The table below lists the band gaps of 9 crystals that contain aluminium, calculated with GLLB-SC in GPAW 26.7.0. Before these calculations, all structures were relaxed with a different method, r2SCAN. The mean atomic mass is not a calculated result. It follows directly from the chemical formula.

| crystal | structure | band gap (eV) | mean atomic mass (u) |
|---|---|---|---|
| ScAl3N4 | Cm | 5.77 | 22.7 |
| AlP | P4_2/mnm | 3.16 | 29.0 |
| AlGaInN3 | P2_1 | 2.99 | 42.3 |
| GaAlP2 | P-4m2 | 2.62 | 39.7 |
| AlIn2P3 | P3m1 | 2.25 | 58.3 |
| ZnAl2SnN4 | Pm | 1.98 | 36.8 |
| AlGaIn6S8 | Amm2 | 1.63 | 65.1 |
| Al3InSb4 | Amm2 | 1.38 | 85.4 |
| AlB3As4 | P-43m | 1.30 | 44.9 |

In this set, a higher mean atomic mass generally comes with a smaller band gap, although the relation is not strict. The rule does not hold for every pair. Although AlGaInN3 has the higher mean atomic mass (42.3 u, compared with 36.8 u for ZnAl2SnN4), its band gap of 2.99 eV is larger than the 1.98 eV of ZnAl2SnN4. Likewise, AlGaIn6S8 has a higher mean atomic mass than AlB3As4 (65.1 u and 44.9 u), and yet the band gap is larger for AlGaIn6S8, with 1.63 eV as opposed to 1.30 eV for AlB3As4. AlB3As4 and ScAl3N4 mark the lower and upper limits of the band gap, with 1.30 eV and 5.77 eV respectively.